## Results for crystals of space group R3c: lattice parameter a and elastic constant C11

Below are lattice parameter a and elastic constant C11 for 6 crystals of space group R3c, as obtained from calculations with LDA in VASP 6.6.1. The column for mean atomic mass is computed from the formula alone.

```
crystal,mean atomic mass (u),a (Å),C11 (GPa)
ScInO3,41.55,5.3633,313.9
LuGaO3,58.54,5.2955,336.4
GaBiO3,65.34,5.4748,270.9
GaInO3,46.51,5.2212,352.4
AlInO3,37.96,5.1099,400.2
ScAlO3,23.99,5.0310,407.4
```

The elastic constant C11 ranges from 270.9 GPa for GaBiO3 to 407.4 GPa for ScAlO3. Without exception, ranking the entries by lattice parameter a reverses their ranking by elastic constant C11. Of the crystals listed, 3 contain gallium. Their mean elastic constant C11 is 319.9 GPa, against 373.8 GPa for the others.